For 9 films that contain iridium, the mean nearest-neighbour distance, work function and density of states near the Fermi level were calculated with PBEsol, using VASP 6.6.1, and are listed below.

| crystal | crystal structure | film | mean nearest-neighbour distance (Å) | work function (eV) | DOS within 0.2 eV of the Fermi level (states/eV per atom) |
|---|---|---|---|---|---|
| NiPtIr(0001) | – | 13 Å, Ir at the surface | 2.540 | 5.66 | 1.6 |
| Pt2Ir3(001) | – | 10 Å, Pt at the surface | 2.699 | 5.66 | 1.2 |
| Ir3W(0001) | P6_3/mmc | 8.8 Å | 2.632 | 5.44 | 0.7 |
| Co5Ir2(110) | – | 9 Å, Ir at the surface | 2.445 | 5.25 | 1.4 |
| AgIrRu(0001) | – | 13 Å, Ag at the surface | 2.661 | 4.98 | 0.8 |
| Al2RhIr(110) | P4/mmm | 6.3 Å | 2.544 | 4.97 | 0.5 |
| Mn3Al3Ir2(0001) | – | 8 Å, Al at the surface | 2.458 | 4.72 | 0.9 |
| IrSn(10-10) | NiAs type | 10.4 Å | 2.642 | 4.49 | 0.5 |
| Ti2AlCo2Ir(010) | Amm2 | 3.8 Å | 2.374 | 4.14 | 0.7 |

As a tendency, the crystals with the larger work functions also have the higher densities of states near the Fermi level. Compared with Mn3Al3Ir2(0001), Ir3W(0001) has a larger work function (5.44 eV against 4.72 eV) but a density of states near the Fermi level that is lower (0.7 states/eV per atom against 0.9 states/eV per atom). This pair runs against the tendency.